Hafnium-doped crystals: change in volume per atom and distance to the site's neighbours

We calculated the change in volume per atom and distance to the site's neighbours of 10 hafnium-doped crystals with PET-OMat-S, using UPET. The results are listed below.

```
crystal    crystal structure                      defect  change in volume (%)  mean distance to neighbours (Å)
Ti3Al               P6_3/mmc  Hf-doped, cell of 24 atoms                   1.3                           2.9221
TiNbAl5Cu             P4/mmm  Hf-doped, cell of 32 atoms                   1.2                           2.9092
TiC                rock salt  Hf-doped, cell of 32 atoms                   1.6                           2.2286
TiNbAlC                P-3m1  Hf-doped, cell of 32 atoms                   0.8                           2.2247
ZrTi2N3               I4/mmm  Hf-doped, cell of 30 atoms                   1.3                           2.2192
Sc5AlN6                 C2/m  Hf-doped, cell of 36 atoms                   0.2                           2.2145
Zr3TiO8                I-42m  Hf-doped, cell of 48 atoms                  −0.2                           2.2022
Y3ScO6                    R3  Hf-doped, cell of 30 atoms                  −1.7                           2.1307
NbAlO4                  C2/m  Hf-doped, cell of 36 atoms                   0.7                           2.1026
ZrTiPb2O6               P4mm  Hf-doped, cell of 40 atoms                  −0.7                           2.0646
```

The distance to the site's neighbours ranges from 2.0646 Å for Hf-doped ZrTiPb2O6 to 2.9221 Å for Hf-doped Ti3Al. There is a tendency for the distance to the site's neighbours to be larger when the change in volume per atom is larger.

Hf-doped NbAlO4 and Hf-doped Zr3TiO8 go against this tendency. Hf-doped NbAlO4 has the larger change in volume per atom (0.7 % against −0.2 %), yet its distance to the site's neighbours is smaller: 2.1026 Å against 2.2022 Å. The 4 crystals that contain oxygen have a mean distance to the site's neighbours of 2.1250 Å, the others a mean of 2.4531 Å.